## Densities of states near the Fermi level for crystals that contain nitrogen

The table lists the densities of states near the Fermi level of 10 crystals that contain nitrogen, calculated with WC in ABINIT. Geometries come from an earlier relaxation with r2SCAN. Mean atomic mass: from the formula, not computed.

| crystal | structure | DOS within 0.2 eV of the Fermi level (states/eV per atom) | mean atomic mass (u) |
|---|---|---|---|
| ZrHf2CN | R3m | 0.74 | 94.84 |
| Ti3MoN2 | Imm2 | 0.72 | 44.59 |
| TiMoN2 | P6_3/mmc | 0.43 | 42.96 |
| HfNbCN | P4/mmm | 0.36 | 74.35 |
| HfVMo2N4 | Pmm2 | 0.32 | 59.67 |
| ZrHfMo2N4 | Pmm2 | 0.31 | 64.71 |
| Ta4WN5 | P-6m2 | 0.25 | 97.77 |
| Ta4NbN5 | P-6m2 | 0.04 | 88.67 |
| LuN | rock salt | 0.04 | 94.49 |
| ScN | rock salt | 0.02 | 29.48 |

The mean atomic mass and the density of states near the Fermi level show no consistent connection here. Similar mean atomic mass, different density of states near the Fermi level: ZrHf2CN with 94.84 u and 0.74 states/eV per atom, LuN with 94.49 u and 0.04 states/eV per atom. For ZrHf2CN the density of states near the Fermi level is 0.74 states/eV per atom, the highest density of states near the Fermi level listed. For ScN it is 0.02 states/eV per atom, the lowest density of states near the Fermi level listed.